### Calculated density of states near the Fermi level, volume per atom and maximum atomic spin moment of crystals that contain cobalt

For 15 crystals that contain cobalt, the density of states near the Fermi level, volume per atom and maximum atomic spin moment were calculated with PBEsol using VASP. The results are collected in the following table.

| crystal | structure | DOS within 0.2 eV of the Fermi level (states/eV per atom) | volume per atom (Å³) | max. spin moment of an atom (μB) |
|---|---|---|---|---|
| CaCo2As2 | I4/mmm | 0.568 | 15.8 | 0.600 |
| Al4CoPtRh2 | Cmmm | 0.399 | 13.0 | 0.250 |
| FeCoS2 | R-3m | 0.954 | 12.9 | 2.887 |
| NbCoNiIr | Pmmm | 0.667 | 12.8 | 0.502 |
| TaCo3Ru2 | P3m1 | 1.121 | 12.6 | 1.245 |
| Co2Ni3Pd2Pt | Pmm2 | 1.442 | 12.2 | 1.870 |
| GaCoCu2 | Heusler | 0.749 | 11.6 | 0.650 |
| Al3CoNi2 | P4/mmm | 0.487 | 11.6 | 0.320 |
| CoCu5 | P4/mmm | 0.594 | 11.2 | 1.570 |
| MnCo2Ni4Pd | P-4m2 | 1.364 | 11.2 | 2.943 |
| CoCu3 | C2/m | 0.816 | 11.1 | 1.378 |
| Co6NiPd | Pm | 1.114 | 11.0 | 1.690 |
| FeCo2Ni | I4/mmm | 0.978 | 10.6 | 2.507 |
| FeCoNi2 | R-3m | 1.058 | 10.6 | 2.369 |
| Mn2Co3Ni3 | P-4m2 | 1.407 | 10.4 | 2.625 |

Of the crystals in the table, Co2Ni3Pd2Pt has the highest density of states near the Fermi level at 1.442 states/eV per atom, and Al4CoPtRh2 the lowest at 0.399 states/eV per atom. A larger maximum atomic spin moment mostly goes together with a higher density of states near the Fermi level in this table.

One departure from the trend concerns FeCoS2 and TaCo3Ru2. With a maximum atomic spin moment of 2.887 μB, FeCoS2 lies above TaCo3Ru2 at 1.245 μB, but its density of states near the Fermi level, 0.954 states/eV per atom, is lower than that of TaCo3Ru2, 1.121 states/eV per atom. Dividing the table into the 3 crystals that contain palladium and the remainder gives mean densities of states near the Fermi level of 1.307 states/eV per atom and 0.817 states/eV per atom, respectively.